We report the work function and density of states near the Fermi level of 16 films with (111) faces, calculated at the PBEsol level with VASP 6.6.1.

| crystal | crystal structure | film | work function (eV) | DOS within 0.2 eV of the Fermi level (states/eV per atom) |
|---|---|---|---|---|
| Sn(111) | diamond | 15.1 Å, H-capped | 4.504 | 0.030 |
| Li4Zn3Ga(111) | – | 14 Å, Ga at the surface | 4.376 | 0.310 |
| Li4Zn3Al(111) | – | 14 Å, Al at the surface | 4.269 | 0.338 |
| Fe(111) | fcc | 5.9 Å | 5.303 | 1.794 |
| NbCd3(111) | – | 12 Å, Cd at the surface | 4.168 | 1.052 |
| Cr(111) | – | 11 Å, Cr at the surface | 4.196 | 1.013 |
| La3H4I2(111) | – | 10 Å, I at the surface | 4.176 | 0.287 |
| W(111) | bcc | 10.0 Å | 4.304 | 0.607 |
| Zr3Cd(111) | Cu3Au type | 7.6 Å | 4.071 | 1.510 |
| GaIn3Pt2(111) | – | 15 Å, Ga at the surface | 4.413 | 0.440 |
| Cd(111) | fcc | 17.7 Å | 4.025 | 0.329 |
| Nb5Zn6Cd9(111) | – | 12 Å, Zn at the surface | 3.906 | 0.841 |
| Ni(111) | fcc | 4.0 Å | 5.186 | 1.907 |
| ScIr3(111) | Cu3Au type | 4.5 Å | 4.415 | 1.073 |
| TaCo3(111) | Cu3Au type | 8.3 Å | 4.981 | 1.585 |
| Sc3In(111) | – | 8 Å, In at the surface | 3.807 | 1.644 |

Values of the density of states near the Fermi level range from 0.030 states/eV per atom for Sn(111) to 1.907 states/eV per atom for Ni(111). The work function and the density of states near the Fermi level do not appear to be related in any systematic way here. Despite an almost identical work function, at 4.376 eV for Li4Zn3Ga(111) and 4.415 eV for ScIr3(111), the two crystals differ markedly in density of states near the Fermi level: 0.310 states/eV per atom against 1.073 states/eV per atom.